We calculated the volume per atom and density of 7 crystals of space group R-3m that contain arsenic. The method was PBE, and the program was VASP. The mean atomic mass in the table comes from the formula alone. No calculation was needed for it.

| crystal | mean atomic mass (u) | volume per atom (Å³) | density (g/cm³) |
|---|---|---|---|
| BiAsTe2 | 134.78 | 30.1 | 7.4 |
| InSb2As3 | 97.18 | 25.4 | 6.4 |
| Ge5As | 73.01 | 24.7 | 4.9 |
| Sc2As3Se3 | 68.95 | 21.8 | 5.2 |
| AlAs2 | 58.94 | 20.2 | 4.9 |
| Al2As3 | 55.75 | 19.4 | 4.8 |
| Be3As2 | 35.38 | 13.8 | 4.3 |

In this table, density and volume per atom mostly rise together. A few crystals may depart from this. Compare Sc2As3Se3 with Ge5As. The density is 5.2 g/cm³ for Sc2As3Se3 and 4.9 g/cm³ for Ge5As. The volume per atom, however, is 21.8 Å³ for Sc2As3Se3 and 24.7 Å³ for Ge5As, so that of Sc2As3Se3 is smaller. Each density in this study is computed from the mean atomic mass and the volume per atom. The mass in u is divided by the volume in Å³. The factor 1.6605 then converts this ratio to g/cm³. Densities obtained with PBE are usually slightly too low. The reason is that PBE gives volumes slightly larger than measured.